# Crystals that contain nitrogen and their calculated density, mean nearest-neighbour distance and density of states near the Fermi level

For 12 crystals that contain nitrogen, the density, mean nearest-neighbour distance and density of states near the Fermi level were calculated with r2SCAN, using VASP, and are collected in the table that follows. Unlike the other columns, the mean atomic mass is not calculated but obtained from the formula of each crystal.

| crystal | mean atomic mass (u) | density (g/cm³) | mean nearest-neighbour distance (Å) | DOS within 0.2 eV of the Fermi level (states/eV per atom) |
|---|---|---|---|---|
| CoN (zinc blende) | 36 | 6.448 | 1.827 | 0.7 |
| Ru2Mo2CN3 (P3m1) | 56 | 8.932 | 2.044 | 0.8 |
| Fe3RhN (Pm-3m) | 57 | 8.329 | 2.080 | 0.7 |
| Ti3V2N5 (Immm) | 32 | 5.708 | 2.083 | 0.6 |
| Nb2WCN2 (I4mm) | 68 | 10.409 | 2.121 | 0.4 |
| Hf2Ru3N5 (I4/mmm) | 73 | 11.463 | 2.143 | 0.4 |
| HfW2N (Cmmm) | 140 | 15.916 | 2.152 | 0.7 |
| Cr2AlN (P6_3/mmc) | 36 | 5.165 | 2.183 | 0.4 |
| ZrTaWN3 (P3m1) | 83 | 12.625 | 2.189 | 0.4 |
| Hf2TaNbN4 (P-6m2) | 86 | 12.911 | 2.221 | 0.3 |
| Hf4CN2 (I4/mmm) | 108 | 13.285 | 2.235 | 0.4 |
| Hf5CN4 (R-3m) | 96 | 13.651 | 2.256 | 0.3 |

A general tendency may be observed here: the higher the mean atomic mass, the higher, as a rule, the density. The tendency does not hold in every case. Compare Fe3RhN and Ru2Mo2CN3: the former has the higher mean atomic mass (57 u against 56 u), but its density is lower (8.329 g/cm³ against 8.932 g/cm³). Although the atoms of Fe3RhN are heavier than those of Ru2Mo2CN3, Fe3RhN has the lower density. This follows from the volume per atom, which is 11.341 Å³ for Fe3RhN and only 10.412 Å³ for Ru2Mo2CN3. The larger volume more than offsets the greater mass. Among these crystals, HfW2N has the highest density and Cr2AlN the lowest. Grouping the table, we obtain a mean density of 13.445 g/cm³ for the 5 crystals that contain hafnium and of 8.231 g/cm³ for all others.